# Calculated static permittivity and transverse speed of sound for crystals that contain gallium

Calculations with PBE in VASP 6.6.1 gave the static permittivity and transverse speed of sound of the 10 crystals that contain gallium listed here.

```
crystal,structure,static relative permittivity,transverse speed of sound (km/s)
Sc2AlGaN4,Cm,64.8,5.043
ScAlGaN3,P3m1,43.9,5.018
GaN,zinc blende,11.0,4.181
YGaO3,P6_3/mmc,27.0,3.614
AlGaCu2O4,C2/m,10.1,3.501
Al5GaAs4P2,Cm,11.8,3.499
GaCuO2,P6_3/mmc,10.6,3.105
GaBiO3,P6_3/mmc,41.2,2.387
Ga2CdS4,I-4,9.5,2.370
Cs2GaAgF6,Fm-3m,9.4,1.417
```

At 64.8, Sc2AlGaN4 showed the highest static permittivity of the table. Cs2GaAgF6 showed the lowest static permittivity, at 9.4. A higher static permittivity generally went together with a higher transverse speed of sound.

One exception was GaBiO3: its static permittivity was higher than that of GaN (41.2 against 11.0), yet its transverse speed of sound was lower (2.387 km/s against 4.181 km/s). The mean static permittivity was 39.9 for the 3 crystals that contain nitrogen, and 17.1 for the rest.